**Computed net spin moment per atom and degree of spin polarisation near the Fermi level of crystals of space group P4/mmm that contain oxygen**

The table lists the net spin moment per atom and degree of spin polarisation near the Fermi level of 6 crystals of space group P4/mmm that contain oxygen, calculated with PBEsol+U in VASP. The crystal structures were relaxed beforehand with PBEsol.

```
crystal    net moment per atom (μB)  degree of spin polarisation (%)
Sr2NbRuO6                       0.1                              4.7
Ba2NbFeO6                       0.5                             52.6
Sr2VCoO6                        0.2                             70.7
FeHgPb2O4                       0.5                             94.4
Sr2TiVO6                        0.1                            100.0
Sr2VCrO6                        0.3                            100.0
```

The 3 crystals that contain vanadium have a mean degree of spin polarisation near the Fermi level of 90.2 %, the others one of 50.6 %. In this table, degree of spin polarisation near the Fermi level and net spin moment per atom show no clear relation.